## Young's modulus and elastic constant C11 in a set of crystals of three elements

For 13 crystals of three elements, the Young's modulus and elastic constant C11 were calculated with MACE-MPA-0 using MACE. The results are collected in the following table.

| crystal | structure | Young's modulus (GPa) | C11 (GPa) |
|---|---|---|---|
| CaMn2Ga2 | I4/mmm | 72 | 67.8 |
| AlBiSe3 | R3c | 36 | 72.9 |
| LaSc3B | Pm-3m | 88 | 105.3 |
| SiGe7Sn2 | R3m | 75 | 107.6 |
| MnCuP | P-62m | 102 | 114.7 |
| Ca3TiO5 | I4/mcm | 101 | 145.3 |
| NaLuO2 | I4_1/amd | 162 | 222.7 |
| CoCuAu | P3m1 | 128 | 232.3 |
| ZrNb2H4 | I4_1/a | 173 | 266.0 |
| LiNi3C | Pm-3m | 174 | 318.9 |
| Ge3Sn3N8 | R-3m | 257 | 320.7 |
| Nb3CO2 | P-3m1 | 161 | 352.8 |
| HfWN2 | P-3m1 | 285 | 355.9 |

- Of all crystals listed, HfWN2 shows the highest Young's modulus (285 GPa). At the other end of the range stands AlBiSe3, with 36 GPa.
- Crystals with a higher Young's modulus tend to have a higher elastic constant C11 as well, although the relation is not strict.
- A counterexample is provided by ZrNb2H4 and Nb3CO2. The former has the higher Young's modulus, 173 GPa as opposed to 161 GPa, but the lower elastic constant C11, 266.0 GPa as opposed to 352.8 GPa.
- With a Young's modulus of 162 GPa, NaLuO2 is nearly matched by Nb3CO2 (161 GPa) in this respect, yet the elastic constant C11 differs markedly, being 222.7 GPa for NaLuO2 and 352.8 GPa for Nb3CO2.